In this section we look at 8 crystals that contain phosphorus, whose bulk modulus and estimated Vickers hardness were calculated with PET-MAD-S 1.6 in UPET 0.3.1 and are given in the table below.

| crystal | structure | bulk modulus (GPa) | estimated Vickers hardness (GPa) |
|---|---|---|---|
| Al2InPN2 | P3m1 | 123.6 | 9 |
| GaP | R-3m | 77.4 | 8 |
| Al3Ga2InP6 | P31m | 78.0 | 7 |
| Al8As5P3 | Cm | 71.6 | 6 |
| AlGaInSb2P | C222_1 | 54.3 | 4 |
| In4AsP2N | P-42m | 75.3 | 4 |
| In5As2P3 | R3m | 61.1 | 4 |
| In4SbAs2P | P-42m | 54.2 | 4 |

Of the crystals in the table, Al2InPN2 has the highest bulk modulus, 123.6 GPa, and In4SbAs2P the lowest, 54.2 GPa. The table suggests that the estimated Vickers hardness generally follows the bulk modulus: crystals whose bulk modulus is higher mostly have an estimated Vickers hardness that is higher too. Al3Ga2InP6 is one case that doesn't fit. Its bulk modulus of 78.0 GPa is higher than the 77.4 GPa of GaP. Its estimated Vickers hardness of 7 GPa is lower than the 8 GPa of GaP.